**A table of computed heat capacity at 300 K and band gap for crystals of four elements**

This table gives computed heat capacity at 300 K and band gap for 8 crystals of four elements. The calculations used PBEsol as implemented in Quantum ESPRESSO. The calculations do not produce the mean atomic mass. We obtain it from the formula of each crystal.

| crystal | structure | isobaric heat capacity at 300 K (J/(K·mol of atoms)) | mean atomic mass (u) | band gap (eV) |
|---|---|---|---|---|
| Li4Al4Si3Ge | P-43m | 21.48 | 24.38 | 0.00 |
| CdHgSeS | P3m1 | 23.82 | 106.01 | 0.00 |
| BeCdTeSe | Pmm2 | 22.78 | 82.00 | 0.96 |
| Na2LiRh3O6 | C2/m | 19.98 | 38.14 | 1.20 |
| CsRbPdC2 | P3m1 | 21.58 | 69.76 | 1.66 |
| ScInSi2O7 | C2 | 17.04 | 29.81 | 3.65 |
| Sr2H2BrCl | P4mm | 19.12 | 48.77 | 3.67 |
| YScP2O8 | I-4m2 | 16.66 | 26.98 | 4.36 |

Crystals with a higher heat capacity at 300 K tend to have a smaller band gap. The trend is not strict. The trend does not hold for BeCdTeSe and Li4Al4Si3Ge. BeCdTeSe has a heat capacity at 300 K of 22.78 J/(K·mol of atoms), which is higher than the 21.48 J/(K·mol of atoms) of Li4Al4Si3Ge. Its band gap of 0.96 eV is still larger than the 0.00 eV of Li4Al4Si3Ge. The 3 crystals that contain oxygen have a mean heat capacity at 300 K of 17.89 J/(K·mol of atoms). The remaining crystals average 21.76 J/(K·mol of atoms). CdHgSeS has the highest heat capacity at 300 K in the table, at 23.82 J/(K·mol of atoms). YScP2O8 has the lowest, at 16.66 J/(K·mol of atoms). Calculations with PBEsol typically underestimate band gaps relative to measurement. These calculations do not show whether all of these crystals can be made. Some exist only on paper.